**Crystals that contain ruthenium: density, mean nearest-neighbour distance and formation energy**

What follows are calculated density, mean nearest-neighbour distance and formation energy for 9 crystals that contain ruthenium. I did the calculations in VASP at the PBEsol level. The mean atomic mass is not something I calculated. It follows directly from the formula. Whether all these crystals can be made is not something these calculations reveal, and some of them exist only on paper.

| crystal | density (g/cm³) | mean nearest-neighbour distance (Å) | mean atomic mass (u) | formation energy (eV/atom) |
|---|---|---|---|---|
| Al6Co2NiRu3 (Cmmm) | 7.173 | 2.5070 | 53.5 | −0.641 |
| AlRuBi2O6 (R-3) | 9.295 | 2.0202 | 64.2 | −1.589 |
| IrRu6 (P-3m1) | 14.111 | 2.6288 | 114.1 | −0.016 |
| La2TiRuO6 (P4/mmm) | 7.222 | 2.0907 | 52.3 | −2.768 |
| TaRuCN (P-6) | 11.654 | 2.0359 | 77.0 | 0.029 |
| HfTiRu3 (P4mm) | 11.631 | 2.6241 | 105.9 | −0.157 |
| BaSrRuO4 (I4mm) | 6.533 | 2.1575 | 55.7 | −2.164 |
| Ru3MoGe4 (R3) | 9.990 | 2.4508 | 86.2 | −0.257 |
| Cu3Ru5 (Im-3m) | 11.205 | 2.5585 | 87.0 | 0.529 |

I get the largest mean nearest-neighbour distance for IrRu6 (2.6288 Å) and the smallest mean nearest-neighbour distance for AlRuBi2O6 (2.0202 Å). There is a loose tendency for crystals with a higher mean atomic mass to have a larger mean nearest-neighbour distance too. Compare TaRuCN with Al6Co2NiRu3. The mean atomic mass of TaRuCN is 77.0 u, that of Al6Co2NiRu3 53.5 u, but the mean nearest-neighbour distance of TaRuCN, 2.0359 Å, is smaller than that of Al6Co2NiRu3, 2.5070 Å.